## Crystals of three elements: elastic constant C12, minimum optical phonon frequency and volume per atom

Calculations with MACE-MPA-0 in MACE were performed for 16 crystals of three elements, and the resulting elastic constant C12, minimum optical phonon frequency and volume per atom are collected in the table below.

```
crystal,structure,C12 (GPa),min. optical phonon at Γ (cm⁻¹),volume per atom (Å³)
SrPbO3,cubic perovskite,55,-91,15.8
Al3Ni2Cu3,P-6m2,117,30,13.2
Cu3AuSn4,P-3m1,68,51,20.5
CoNi2Cu,P3m1,152,85,11.1
CoPt3Si4,I4mm,131,66,13.7
CoPtSi,P3m1,194,98,13.5
LuYHg6,R-3m,49,28,23.4
Y4InN5,R-3m,88,68,14.5
Nb2SeS,P-6m2,127,122,16.6
LaGeAs,I-4m2,57,36,24.3
NbVO4,P-42_1m,154,82,11.7
In2Ni3Pd,P-6m2,86,11,16.7
Cr3ReSi4,R3,126,136,13.0
TiCu2O4,spinel,198,53,10.7
Ti4SiGe,P-6m2,162,114,15.5
VSiGe,P4mm,107,81,13.7
```

A higher elastic constant C12 tends to go with a smaller volume per atom in this table. Ti4SiGe and Al3Ni2Cu3 run against this tendency. Although Ti4SiGe has the higher elastic constant C12 (162 GPa, compared with 117 GPa for Al3Ni2Cu3), its volume per atom of 15.5 Å³ is larger than the 13.2 Å³ of Al3Ni2Cu3. LaGeAs is found to have the largest volume per atom in the table (24.3 Å³), while TiCu2O4 has the smallest (10.7 Å³).

The phonon frequencies are tabulated with imaginary values written as negative numbers. Any such value indicates that the structure is not stable in its present form.